Calculated refractive index, mean nearest-neighbour distance and band gap of crystals that contain indium

We start from a table of 13 crystals that contain indium. For each one it gives the refractive index, mean nearest-neighbour distance and band gap, as calculated with r2SCAN+D4 in the unnamed code.

| crystal | structure | long-wavelength refractive index | mean nearest-neighbour distance (Å) | band gap (eV) |
|---|---|---|---|---|
| KMg2InS4 | I-42m | 2.047 | 2.53 | 3.0 |
| MgZnIn4O8 | F-43m | 1.983 | 2.06 | 2.3 |
| InSe | Pnnm | 3.204 | 2.64 | 1.1 |
| In2Te5 | I4/m | 3.469 | 2.86 | 1.3 |
| LiMg2InS4 | I-42m | 2.041 | 2.44 | 3.3 |
| LaInO3 | R-3c | 2.119 | 2.18 | 3.7 |
| La2AlInO6 | R-3 | 2.102 | 2.03 | 5.0 |
| Be2InCuS4 | I-42m | 2.476 | 2.20 | 2.1 |
| Mg2InAgS4 | I-42m | 2.198 | 2.46 | 2.3 |
| LiInSe2 | I-42d | 2.315 | 2.55 | 2.1 |
| Al3InN4 | P-43m | 2.205 | 1.93 | 3.1 |
| InAlN2 | P-4m2 | 2.372 | 1.97 | 1.6 |
| MgGaInO4 | Imma | 1.890 | 2.02 | 3.0 |

If we order the crystals by refractive index, the band gap mostly falls along the list. Not every pair follows this. Although LaInO3 has a higher refractive index than MgZnIn4O8 (2.119 against 1.983), its band gap is larger (3.7 eV against 2.3 eV). Looking down the refractive index column, the largest value belongs to In2Te5 (3.469) and the smallest to MgGaInO4 (1.890). A mean refractive index of 2.032 is found for the 5 crystals that contain magnesium, and one of 2.533 for the rest.